For each of 6 films with (010) faces that contain silicon, the table gives work function and surface energy. Values are results of PBEsol calculations carried out with GPAW 26.7.0.

```
crystal         crystal structure    film  work function (eV)  surface energy (J/m²)
TiPtSi(010)                  Pnma   5.7 Å               4.671                    2.5
W2Si3Ge(010)                 Amm2   4.6 Å               4.629                    2.3
HfPtSi(010)                  Pnma   5.8 Å               4.588                    2.5
TiVSi4(010)                  Amm2   6.9 Å               4.551                    2.0
YTaSi2(010)                Pmc2_1  15.9 Å               3.284                    1.7
Ba3Al2Si2(010)               Immm   7.5 Å               3.151                    0.8
```

There is a tendency for the work function to be larger in crystals whose surface energy is higher, with some exceptions. A counterexample is HfPtSi(010) against W2Si3Ge(010): its surface energy is higher (2.5 J/m² against 2.3 J/m²), but its work function of 4.588 eV is smaller than the 4.629 eV of W2Si3Ge(010).